Band gap and net spin moment per atom of crystals of space group R3

VASP was used to calculate the band gap and net spin moment per atom of 10 crystals of space group R3 with revTPSS, and the results were entered in the table. Structural relaxation had been carried out earlier with a different method, PBE. The mean atomic mass came from the formula alone and needed no calculation.

```
crystal	band gap (eV)	mean atomic mass (u)	net moment per atom (μB)
CoCuGe2O6	0.0	36.4	0.4
CsNiP3O9	2.3	30.6	0.1
AlFeBi2O6	1.2	59.7	0.5
KNiP3O9	2.3	23.9	0.1
LaRu2BiO6	0.0	64.6	0.2
CrCuGe2O6	0.4	35.7	0.3
LaFe2BiO6	1.1	55.6	0.0
ScFe2BiO6	1.2	46.2	0.0
AlFe2BiO6	0.8	44.4	0.0
InFe2BiO6	0.9	53.1	0.0
```

In these data, the net spin moment per atom did not follow the band gap in any recognisable way.